The table lists the band gap, mean nearest-neighbour distance and work function of 8 single layers, calculated with RPBE in GPAW.

```
crystal,band gap (eV),mean nearest-neighbour distance (Å),work function (eV)
ReTe2,0.00,2.715,3.8
TiTe2,0.00,2.802,4.8
NbSe2,0.00,2.629,5.4
ReMoSe4,0.00,2.534,4.2
ReMoS4,0.00,2.404,4.4
TiSe2,0.00,2.586,5.3
ReTeSe,0.00,2.602,4.0
ReMoTe4,0.00,2.713,4.3
```

The largest mean nearest-neighbour distance belongs to TiTe2 (2.802 Å), the smallest to ReMoS4 (2.404 Å). Across these crystals, the work function does not follow the mean nearest-neighbour distance in any evident way.